**Computed bulk modulus, effective hole mass and shear modulus for a set of crystals of four elements**

For 14 crystals of four elements, the bulk modulus, effective hole mass and shear modulus were calculated with PBEsol. The program used was the unnamed code. The table below shows the results. Calculations of this kind do not show whether all of these crystals can be made. Some of them exist only on paper.

| crystal | structure | bulk modulus (GPa) | hole mass (mₑ) | shear modulus (GPa) |
|---|---|---|---|---|
| Sc2Al3GaN6 | C2/m | 234 | 0.52 | 163 |
| TaNbGa2O8 | I-42d | 182 | 1.26 | 51 |
| ZnGa2SnN4 | I-42m | 167 | 0.22 | 83 |
| La2MgHfO6 | R3 | 113 | 1.10 | 58 |
| AlGa4InP6 | R3 | 81 | 0.27 | 46 |
| AlGa2AsP2 | C222_1 | 80 | 0.21 | 47 |
| Al2InAsP2 | P3m1 | 75 | 0.25 | 38 |
| Zn2Ge2SbP3 | C2 | 73 | 0.15 | 44 |
| MgCu2SiSe4 | I-42m | 68 | 0.31 | 24 |
| AlIn2As2P | Cm | 65 | 0.12 | 32 |
| Zn2Cd4SeS5 | P3m1 | 63 | 0.34 | 20 |
| MgZnCd2S4 | P3m1 | 63 | 0.48 | 20 |
| ZnCd5Se3S3 | P3m1 | 58 | 0.26 | 18 |
| MgZn2CdTe4 | Pm | 43 | 0.27 | 16 |

In general, the shear modulus is higher where the bulk modulus is higher, although there are exceptions. The tendency does not hold for TaNbGa2O8 and ZnGa2SnN4. For TaNbGa2O8, the bulk modulus is 182 GPa and the shear modulus is 51 GPa. For ZnGa2SnN4, they are 167 GPa and 83 GPa. So TaNbGa2O8 has the higher bulk modulus but the lower shear modulus.